Debye temperature, Poisson's ratio and volume per atom of crystals of space group C2/m

Values: Debye temperature, Poisson's ratio and volume per atom of 8 crystals of space group C2/m, obtained from PET-OMAD-S+D3(BJ) calculations run in UPET 0.3.1.

```
crystal      elastic Debye temperature (K)  Poisson's ratio  volume per atom (Å³)
Cd3Bi2S2Cl8                         185.39           0.3384                24.557
Mg3Bi2S2Cl8                         220.90           0.3247                23.002
ScGa2In3N6                          547.54           0.2862                11.075
Sc2GaIn3N6                          568.33           0.2793                11.337
Sc2AlInN4                           730.14           0.2347                10.556
Sc3Ga2N5                            760.25           0.2375                10.265
Sc4AlInN6                           779.76           0.2221                10.666
Sc5AlN6                             926.02           0.1938                10.430
```

Crystals with a higher Debye temperature mostly have a smaller volume per atom. Sc2GaIn3N6 goes against this: its Debye temperature is higher than that of ScGa2In3N6 (568.33 K against 547.54 K), yet its volume per atom is larger (11.337 Å³ against 11.075 Å³). The 4 crystals that contain indium have a mean volume per atom of 10.909 Å³, the others one of 17.063 Å³.